### Electron affinity, ionisation energy and band gap of films that contain tin

The table lists electron affinity, ionisation energy and band gap for 8 films that contain tin. All values were calculated with PBEsol in VASP.

```
crystal         crystal structure             film  electron affinity (eV)  ionisation energy (eV)  band gap (eV)
Sn5Se4S(11-20)               R-3m            8.4 Å                     3.9                   4.548           0.67
Si3Sn(001)                   Cmcm  8.0 Å, H-capped                     3.6                   4.665           1.09
Na4SnS4(001)              P-42_1c           13.9 Å                     3.8                   5.908           2.07
SiSn(010)                      Cm  4.2 Å, H-capped                     3.2                   4.925           1.75
Cs2SnCl6(110)               Fm-3m           14.6 Å                     4.5                   7.171           2.64
GeSn(110)             zinc blende  6.5 Å, H-capped                     3.7                   4.593           0.90
SnS2(001)                   Fd-3m           10.3 Å                     5.1                   5.979           0.87
Sn4PbSe5(110)              I4/mmm           12.0 Å                     3.7                   4.093           0.39
```

The band gap and the ionisation energy tend to rise together. The tendency does not hold for Si3Sn(001) and SnS2(001). Si3Sn(001) has a larger band gap (1.09 eV vs. 0.87 eV). Its ionisation energy is nonetheless lower (4.665 eV vs. 5.979 eV). Of all entries, Cs2SnCl6(110) has the highest ionisation energy (7.171 eV). Sn4PbSe5(110) has the lowest (4.093 eV).